**Crystals of space group Imm2: band gaps**

I computed band gaps for 7 crystals of space group Imm2 with mTASK, using VASP 6.6.1. The results are in the table. All structures had been relaxed with r2SCAN first. The mean atomic mass follows from the formula alone.

```
crystal   mean atomic mass (u)  band gap (eV)
Al2SeS2                   39.4            2.8
Ga2SeS2                   56.5            2.2
Al3Sb2P                   59.2            1.9
In2SeS2                   74.5            1.8
In3Sb2P                  103.2            0.5
Al5CoPd3                  57.0            0.0
Hg3TeSeS                 140.1            0.0
```

Replacing one element by the next in its group lowers the band gap each time: Al2SeS2 2.8 eV, Ga2SeS2 2.2 eV, In2SeS2 1.8 eV. Where the mean atomic mass is higher, the band gap is mostly smaller.

One exception: In2SeS2 has a higher mean atomic mass than Al5CoPd3, 74.5 u against 57.0 u, but its band gap is larger, 1.8 eV against 0.0 eV. Compare Ga2SeS2 and Al5CoPd3: mean atomic mass 56.5 u and 57.0 u, nearly equal. Band gap 2.2 eV and 0.0 eV, clearly apart.